The table lists the maximum zone-centre phonon frequency without LO shift, lattice parameter a, bulk modulus and Young's modulus of 6 crystals of space group Pmmm that contain iridium, calculated with SevenNet-0 in SevenNet.

```
crystal,"max. phonon at Γ, no LO shift (cm⁻¹)",a (Å),bulk modulus (GPa),Young's modulus (GPa)
TiIrRu2O8,711,3.1117,232.7,174
FeCoPdIr,192,3.5962,156.0,142
NiPtIrRu,193,3.7575,281.7,198
MnCoNi5Ir,259,3.6888,193.0,167
InCuAgIr,184,3.8609,134.2,82
IrRu2MoO8,648,3.1305,253.6,170
```

The largest lattice parameter a was found for InCuAgIr, at 3.8609 Å. The smallest lattice parameter a belonged to TiIrRu2O8, at 3.1117 Å. Crystals with a larger lattice parameter a mostly had a lower maximum zone-centre phonon frequency without LO shift. NiPtIrRu was an exception when compared with FeCoPdIr. Its lattice parameter a was larger, 3.7575 Å against 3.5962 Å, and yet its maximum zone-centre phonon frequency without LO shift was higher, 193 cm⁻¹ against 192 cm⁻¹.